# Calculated volume per atom, Debye temperature and formation energy for crystals of space group C2/m

For 14 crystals of space group C2/m, the table reports the volume per atom, Debye temperature and formation energy. These are calculated values: VASP was used with PBE throughout.

\begin{tabular}{lrrr}
\hline
crystal & volume per atom (Å³) & elastic Debye temperature (K) & formation energy (eV/atom) \\
\hline
Sr2P2CCl2 & 27.6 & 197.90 & -1.19 \\
Pb6SeS5 & 27.4 & 217.87 & -0.54 \\
Na3Ag2Cl5 & 22.6 & 204.77 & -1.28 \\
CaMg2AsN & 21.7 & 358.58 & -0.75 \\
Mg4ZnSe5 & 20.6 & 356.93 & -1.06 \\
Mg4ZnS5 & 17.6 & 509.36 & -1.24 \\
InCu7O4 & 14.8 & 161.16 & -0.43 \\
WMoSi4 & 13.6 & 660.55 & -0.42 \\
YSc2AlN4 & 11.7 & 750.44 & -1.53 \\
Sc3AlIn2N6 & 11.6 & 642.93 & -0.96 \\
Sc2AlInN4 & 11.2 & 692.06 & -1.08 \\
NaLi2Rh3O6 & 10.2 & 461.16 & -1.20 \\
Al2Ga2SiO8 & 10.2 & 719.68 & -2.47 \\
Mg4ZnO5 & 9.7 & 774.26 & -2.45 \\
\hline
\end{tabular}

Mg4ZnO5 has the highest Debye temperature in this set, 774.26 K, while InCu7O4 has the lowest, 161.16 K. There is a tendency, with some exceptions, for the volume per atom to be smaller in crystals where the Debye temperature is higher. YSc2AlN4 and NaLi2Rh3O6 go against this tendency. The Debye temperature of YSc2AlN4 (750.44 K) is higher than that of NaLi2Rh3O6 (461.16 K), yet its volume per atom (11.7 Å³) is larger than the volume per atom of NaLi2Rh3O6 (10.2 Å³). A further exception is Pb6SeS5 compared with InCu7O4: Pb6SeS5 has the higher Debye temperature (217.87 K against 161.16 K), yet its volume per atom of 27.4 Å³ is larger than the 14.8 Å³ found for InCu7O4. For the 4 crystals in the table that contain aluminium, the Debye temperature averages 701.28 K, while the remaining crystals average 390.25 K.